# Computed outward shift of the neighbours and maximum shift of a host atom for a set of point defects in crystals that contain tin

Listed here are 13 point defects in crystals that contain tin together with their outward shift of the neighbours and maximum shift of a host atom, as calculated in tblite at the GFN1-xTB level.

```
crystal    crystal structure                                                                                defect  mean outward shift of neighbours (Å)  max. shift of a host atom (Å)
Si3Sn                    R3m                           Sn-on-Si antisite (next to 3 Si and 1 Sn), cell of 28 atoms                                 0.190                           0.20
Si3Ge3Sn2                 Cm                           Ge-on-Si antisite (next to 3 Ge and 1 Sn), cell of 32 atoms                                 0.035                           0.05
Si4Ge3Sn                P3m1                                           Si vacancy (next to 4 Ge), cell of 31 atoms                                -0.082                           0.12
Si3Ge3SnC               Pmm2                                                           C vacancy, cell of 31 atoms                                -0.091                           0.55
GeSn                wurtzite                                                   Ge-on-Sn antisite, cell of 36 atoms                                -0.155                           0.17
Ge2Sn                  P-3m1                                                   Ge-on-Sn antisite, cell of 24 atoms                                -0.325                           0.64
Si4GeSn                  P-1                                                          Ge vacancy, cell of 35 atoms                                -0.441                           0.71
Si4Sn                     Cm                                            Si vacancy (site 5 of 8), cell of 29 atoms                                -0.448                           1.13
SiGeSn                  P3m1                                  Ge vacancy (next to 3 Si and 1 Sn), cell of 23 atoms                                -0.501                           1.82
SiGe5Sn2                P3m1  Ge vacancy (site 5 of 5), −2.4% biaxial strain in the (0001) plane, cell of 31 atoms                                -0.549                           2.32
SiSn                    R-3m                                           Si vacancy (next to 4 Sn), cell of 31 atoms                                -0.615                           0.69
Si3Sn2                   R3m                                            Si vacancy (site 2 of 6), cell of 29 atoms                                -0.643                           0.66
Ge2Sn3                   R3m                                            Ge vacancy (site 2 of 4), cell of 29 atoms                                -0.705                           0.72
```

As a rule, though not always, a larger outward shift of the neighbours comes with a smaller maximum shift of a host atom. The Si vacancy in Si4Sn and the Si vacancy in Si3Sn2 run against this trend. The outward shift of the neighbours of the Si vacancy in Si4Sn is larger (-0.448 Å versus -0.643 Å), while its maximum shift of a host atom is larger (1.13 Å versus 0.66 Å).